# Computed values for crystals that contain oxygen: Fermi velocities

For 12 crystals that contain oxygen, the Fermi velocities were calculated with revPBE, using FLEUR, and are collected in the table below. The crystal structures were relaxed beforehand with PBE. The mean atomic mass is not a result of the calculations. It follows directly from the chemical formula.

| crystal | structure | mean Fermi velocity (×10⁵ m/s) | mean atomic mass (u) |
|---|---|---|---|
| GaCuO2 | P3m1 | 1.31 | 41.32 |
| LiNiO2 | R-3m | 1.57 | 24.41 |
| GdYO2 | R3m | 1.61 | 69.54 |
| MnCdO2 | R-3m | 2.32 | 49.84 |
| NiO | rock salt | 2.66 | 37.35 |
| ZnCuO2 | P-6m2 | 2.85 | 40.23 |
| IrO2 | fluorite | 4.70 | 74.74 |
| InCuO2 | P4mm | 4.88 | 52.59 |
| CoPdO2 | R-3m | 4.89 | 49.34 |
| ZnSnO2 | P-6m2 | 5.16 | 54.02 |
| CoPtO2 | R-3m | 5.81 | 71.50 |
| CaCuO2 | P4/mmm | 6.57 | 33.91 |

The highest Fermi velocity belongs to CaCuO2, at 6.57 ×10⁵ m/s. The lowest Fermi velocity belongs to GaCuO2, at 1.31 ×10⁵ m/s. In this table, the mean atomic mass and the Fermi velocity show no clear relation to each other. MnCdO2 and CoPdO2 have nearly the same mean atomic mass (49.84 u and 49.34 u), but clearly different values of Fermi velocity: 2.32 ×10⁵ m/s and 4.89 ×10⁵ m/s.